Below are calculated values of the Debye temperature and band gap for 10 crystals that contain zinc. The method is r2SCAN, and the program is GPAW.

```
crystal	elastic Debye temperature (K)	band gap (eV)
ZnCuS2 (P-4m2)	309	0.0
ZnNi3C (Pm-3m)	433	0.0
ZrZn2 (cubic Laves)	374	0.0
Zn3HgTe4 (P3m1)	197	0.9
Zn3HgSe4 (P-4m2)	231	1.0
Zn2InCuS4 (I-42m)	325	1.2
ZnCdSe2 (P-4m2)	224	1.3
ZnGeP2 (I-42d)	445	1.4
ZnIn2Se2S2 (Cmm2)	245	1.5
Zn3Te2Se (I-4m2)	246	1.6
```

Of all crystals in the table, ZnGeP2 has the highest Debye temperature, at 445 K. The lowest Debye temperature belongs to Zn3HgTe4, at 197 K. For these crystals, the band gap and the Debye temperature appear unrelated. The Debye temperature averages 236 K over the 4 crystals that contain selenium. Over the rest it averages 347 K.